**Calculated minimum direct gap, mean nearest-neighbour distance and ionisation energy of films with (110) faces**

Below you will find 20 films with (110) faces. Their minimum direct gap, mean nearest-neighbour distance and ionisation energy were computed with PBEsol in the unnamed plane-wave code.

| crystal | crystal structure | film | minimum direct gap (eV) | mean nearest-neighbour distance (Å) | ionisation energy (eV) |
|---|---|---|---|---|---|
| PtSnTe4(110) | Imma | 5.7 Å | 0.523 | 2.64 | 4.9 |
| LaNbO4(110) | C2/c | 9.8 Å | 3.670 | 1.96 | 5.0 |
| YSc4GaN6(110) | – | 9 Å, Ga at the surface | 0.318 | 2.16 | 4.4 |
| GeO2(110) | rutile | 15.7 Å | 1.453 | 1.86 | 7.8 |
| In2PN(110) | Pmc2_1 | 16.6 Å | 0.431 | 2.23 | 5.2 |
| Pb2SeS(110) | P2/m | 7.4 Å | 0.891 | 2.74 | 5.0 |
| Sr2HfSiO6(110) | Fm-3m | 8.2 Å | 1.300 | 1.95 | 5.2 |
| CsCl(110) | CsCl type | 5.8 Å | 4.465 | 3.42 | 5.5 |
| PaYO4(110) | I4_1/amd | 7.5 Å | 3.088 | 2.18 | 5.0 |
| SiGeO4(110) | C222_1 | 5.0 Å | 4.374 | 1.66 | 8.5 |
| ZrPtSn2Te8(110) | – | 11 Å, Zr at the surface | 0.256 | 2.75 | 4.9 |
| MgF2(110) | rutile | 16.4 Å | 5.962 | 1.97 | 8.9 |
| GaAlSb2(110) | I-42d | 4.3 Å | 1.346 | 2.61 | 5.0 |
| ScTaO4(110) | P2/c | 3.7 Å | 3.732 | 1.94 | 6.9 |
| InCuSe2(110) | I-42d | 6.1 Å | 0.946 | 2.40 | 5.1 |
| BaSrBiCl(110) | P4/mmm | 6.6 Å | 0.626 | 3.21 | 3.3 |
| GaN(110) | – | 10 Å, Ga at the surface | 1.657 | 1.90 | 5.8 |
| YTaO4(110) | C2/c | 9.5 Å | 3.871 | 1.96 | 5.3 |
| Pb7Se2S5(110) | C2/m | 8.2 Å | 1.039 | 2.73 | 4.7 |
| Sr2ZnAsP(110) | Cmc2_1 | 12.2 Å | 0.721 | 2.61 | 2.7 |

Crystals with a higher ionisation energy tend to have a larger minimum direct gap as well, though not in every case. Compare In2PN(110) with Pb7Se2S5(110): In2PN(110) has a higher ionisation energy (5.2 eV versus 4.7 eV), and still its minimum direct gap of 0.431 eV is smaller than the 1.039 eV of Pb7Se2S5(110). The 3 crystals that contain strontium have a mean ionisation energy of 3.7 eV. For the others the mean is 5.8 eV.